# The Fermi velocity and density of states near the Fermi level of crystals of space group Pmm2

The following table gives calculated values for 6 crystals of space group Pmm2: the Fermi velocity and density of states near the Fermi level, obtained with PW91 in GPAW. All crystal structures had first been relaxed with PBEsol, and the calculations start from these. The mean atomic mass is not a result of the calculations. It follows directly from the chemical formula.

| crystal | mean Fermi velocity (×10⁵ m/s) | mean atomic mass (u) | DOS within 0.2 eV of the Fermi level (states/eV per atom) |
|---|---|---|---|
| NbWC2 | 3.680 | 75.2 | 0.6 |
| GaInSbN | 7.453 | 80.1 | 0.3 |
| VWC2 | 2.991 | 64.7 | 0.7 |
| WMoC2 | 4.990 | 76.0 | 0.2 |
| Co2NiCu | 2.686 | 60.0 | 1.0 |
| TiWC2 | 2.658 | 63.9 | 0.8 |

As a tendency, a higher Fermi velocity goes with a higher mean atomic mass. A few crystals may depart from it. The trend does not hold for Co2NiCu and TiWC2. Although Co2NiCu has the higher Fermi velocity, 2.686 ×10⁵ m/s compared with 2.658 ×10⁵ m/s, its mean atomic mass of 60.0 u is lower than that of TiWC2, 63.9 u. Of the crystals in the table, GaInSbN has the highest Fermi velocity (7.453 ×10⁵ m/s) and TiWC2 has the lowest Fermi velocity (2.658 ×10⁵ m/s).